The density, formation energy and Fermi velocity of crystals of space group Fd-3m

In this example, GPAW and LDA were used to calculate the density, formation energy and Fermi velocity for 6 crystals of space group Fd-3m, and the results are collected in the table below.

```json
[
  {"crystal": "AlAg", "density (g/cm³)": 6.9, "formation energy (eV/atom)": 0.078, "mean Fermi velocity (×10⁵ m/s)": 8.8},
  {"crystal": "LiZn", "density (g/cm³)": 4.6, "formation energy (eV/atom)": -0.217, "mean Fermi velocity (×10⁵ m/s)": 10.3},
  {"crystal": "LiCd", "density (g/cm³)": 5.8, "formation energy (eV/atom)": -0.298, "mean Fermi velocity (×10⁵ m/s)": 10.6},
  {"crystal": "InAg", "density (g/cm³)": 9.5, "formation energy (eV/atom)": 0.097, "mean Fermi velocity (×10⁵ m/s)": 10.7},
  {"crystal": "ZnAg", "density (g/cm³)": 9.7, "formation energy (eV/atom)": -0.001, "mean Fermi velocity (×10⁵ m/s)": 14.4},
  {"crystal": "CdAg", "density (g/cm³)": 10.5, "formation energy (eV/atom)": -0.047, "mean Fermi velocity (×10⁵ m/s)": 15.1}
]
```

The highest density belongs to CdAg, at 10.5 g/cm³. At the other end sits LiZn, whose density of 4.6 g/cm³ is the lowest in the table. Next, compare density and Fermi velocity. In this table, a higher density usually goes along with a higher Fermi velocity. Not every pair follows it. Compare AlAg and LiZn: the density of AlAg is 6.9 g/cm³, that of LiZn is 4.6 g/cm³, but for the Fermi velocity we find 8.8 ×10⁵ m/s for AlAg and 10.3 ×10⁵ m/s for LiZn, so the Fermi velocity of AlAg is lower.